Below are 8 films that contain palladium. Their density of states near the Fermi level and work function were calculated using PBEsol as implemented in SIESTA 5.4.2. All structures were relaxed with PBE before these calculations.

| crystal | crystal structure | film | DOS within 0.2 eV of the Fermi level (states/eV per atom) | work function (eV) |
|---|---|---|---|---|
| NiPdSi(10-10) | P-62m | 5.3 Å | 0.398 | 4.625 |
| Mg4ZnPd(100) | C2/m | 20.1 Å | 0.334 | 2.547 |
| PdPtF6(11-20) | R-3 | 13.2 Å | 0.865 | 7.931 |
| PdSbS(001) | P2_13 | 6.3 Å | 0.533 | 4.819 |
| PdPtSi2(010) | P2_1/m | 7.2 Å | 0.354 | 4.776 |
| Co2PdPt(110) | Pmmm | 6.5 Å | 1.201 | 5.057 |
| PdSb2(001) | Pa-3 | 13.1 Å | 0.347 | 4.504 |
| Pd2SiGe(100) | Pmma | 4.9 Å | 0.205 | 4.767 |

At the top end, Co2PdPt(110) reaches a density of states near the Fermi level of 1.201 states/eV per atom, and at the bottom end Pd2SiGe(100) has 0.205 states/eV per atom. Crystals with a larger work function tend to have a higher density of states near the Fermi level as well.

Not every pair fits. Pd2SiGe(100) has a work function of 4.767 eV and PdSb2(001) one of 4.504 eV, yet the density of states near the Fermi level of Pd2SiGe(100) (0.205 states/eV per atom) is lower than that of PdSb2(001) (0.347 states/eV per atom). Of the crystals listed, 3 contain platinum. Their mean density of states near the Fermi level is 0.807 states/eV per atom, compared with 0.363 states/eV per atom for the rest.